## Density, volume per atom, formation energy and lattice parameter c calculated for crystals of space group R-3c

r2SCAN+D3(BJ)-ATM calculations with the unnamed code were performed for 9 crystals of space group R-3c, and the resulting density, volume per atom, formation energy and lattice parameter c are given in the table.

| crystal | density (g/cm³) | volume per atom (Å³) | formation energy (eV/atom) | c (Å) |
|---|---|---|---|---|
| LuGaO3 | 9.123 | 10.7 | -2.921 | 12.755 |
| YAlO3 | 5.426 | 10.0 | -3.666 | 12.607 |
| TaAgO3 | 9.289 | 12.0 | -2.242 | 13.738 |
| Al2O3 | 4.009 | 8.4 | -3.345 | 12.968 |
| LaGaO3 | 7.275 | 11.7 | -3.010 | 13.321 |
| TeO3 | 6.379 | 11.4 | -0.983 | 13.072 |
| Ga2O3 | 6.491 | 9.6 | -2.105 | 13.414 |
| Y2O3 | 5.184 | 14.5 | -3.875 | 15.025 |
| SeO3 | 5.579 | 9.4 | -0.232 | 12.206 |

The lattice parameters c range from 12.206 Å for SeO3 to 15.025 Å for Y2O3. As a general tendency, crystals whose lattice parameter c is larger also have a larger volume per atom. An exception is provided by Al2O3 and YAlO3: Al2O3 has the larger lattice parameter c (12.968 Å against 12.607 Å), yet its volume per atom is smaller (8.4 Å³ against 10.0 Å³). Similar lattice parameters c are obtained for Al2O3 and TeO3 (12.968 Å against 13.072 Å), whereas their volumes per atom are clearly distinct (8.4 Å³ against 11.4 Å³).